Maximum atomic spin moment and maximum gap near the Fermi level computed for point defects in crystals that contain oxygen

I calculated the maximum atomic spin moment and maximum gap near the Fermi level of 12 point defects in crystals that contain oxygen with vdW-DF-cx, using SIESTA 5.4.2, and the values are collected in the table below. The structures themselves come from an earlier relaxation with r2SCAN.

```
crystal,crystal structure,defect,max. spin moment of an atom (μB),max. gap near the Fermi level (eV)
BiFeO3,R3c,"Cr-doped, cell of 30 atoms",3.70,0.58
ZrO2,P4_2/nmc,"Nb-doped, cell of 24 atoms",0.72,3.32
Ta2O5,C2/c,5% N,0.63,2.06
YScSi2O7,C2,"Ga-doped, cell of 33 atoms",0.51,4.59
NaLaW2O8,I-4,"W vacancy (site 1 of 2), cell of 23 atoms",0.48,1.54
SnSiO4,P2_1,"Ga-doped, cell of 24 atoms",0.47,2.38
CuPbAsO4,P-1,"Cu-on-Pb antisite, cell of 28 atoms",0.39,2.02
Al2SiO5,P-1,"Al-on-Si antisite (site 1 of 2), cell of 32 atoms",0.25,5.69
Mg3ZnO4,Cmmm,"Zn vacancy, cell of 31 atoms",0.23,3.80
ZnSiO3,R-3,"B-doped, cell of 40 atoms",0.21,3.56
Li3BiO4,P2/c,"Li vacancy (site 2 of 3), cell of 31 atoms",0.18,1.57
WSnO5,Pm,"Ta-doped, cell of 28 atoms",0.16,1.73
```

As far as I can tell, knowing the maximum gap near the Fermi level of a crystal in this set tells you little about its maximum atomic spin moment. Among the 4 crystals that contain silicon, the mean maximum gap near the Fermi level is 4.05 eV, compared with 2.08 eV for the remaining ones.